Survey of point defects in crystals that contain nitrogen: maximum atomic spin moment and gap between filled and empty levels

The table lists the maximum atomic spin moment and gap between filled and empty levels of 12 point defects in crystals that contain nitrogen, all calculated with PBEsol+D3 in SIESTA. All calculations start from structures that had been relaxed with r2SCAN.

```
crystal       crystal structure                                               defect  max. spin moment of an atom (μB)  gap between filled and empty levels (eV)
AlGa2N3                    Imm2  N vacancy (next to 1 Al and 3 Ga), cell of 29 atoms                               0.2                                      0.03
Mg2InPN4                 Pmn2_1                           Ge-doped, cell of 64 atoms                               0.3                                      0.00
Mg4Si2GeSnN8                 P1                            B-doped, cell of 32 atoms                               0.3                                      0.15
Sr2SiCN4                   C2/m                           Ga-doped, cell of 32 atoms                               0.3                                      0.00
SrMg2N2                    P4mm                         Sr vacancy, cell of 29 atoms                               0.4                                      0.00
Li4HN                    I4_1/a                           Si-doped, cell of 60 atoms                               0.4                                      0.27
Mg2InSbN4                Pmn2_1                           Cu-doped, cell of 32 atoms                               0.5                                      0.00
Al2Ga3InN6                   Cm           Ga vacancy (site 3 of 3), cell of 35 atoms                               0.6                                      0.00
GaAlN2                     P3m1           Al vacancy (site 1 of 2), cell of 31 atoms                               0.6                                      0.00
Sn3N4                      P31c                            C-doped, cell of 28 atoms                               0.7                                      0.37
SiGe5N8                      Pm           Ge vacancy (site 3 of 5), cell of 27 atoms                               0.8                                      0.00
Si3Ge3N8                     Pm           Ge vacancy (site 2 of 3), cell of 27 atoms                               0.9                                      0.02
```

The Ge vacancy in Si3Ge3N8 has the largest maximum atomic spin moment in the table, 0.9 μB, and the N vacancy in AlGa2N3 has the smallest, at 0.2 μB. Sorting by gap between filled and empty levels leaves the maximum atomic spin moment without a recognisable pattern. For the maximum atomic spin moment, the mean is 0.7 μB over the 3 crystals that contain germanium and 0.4 μB over all others.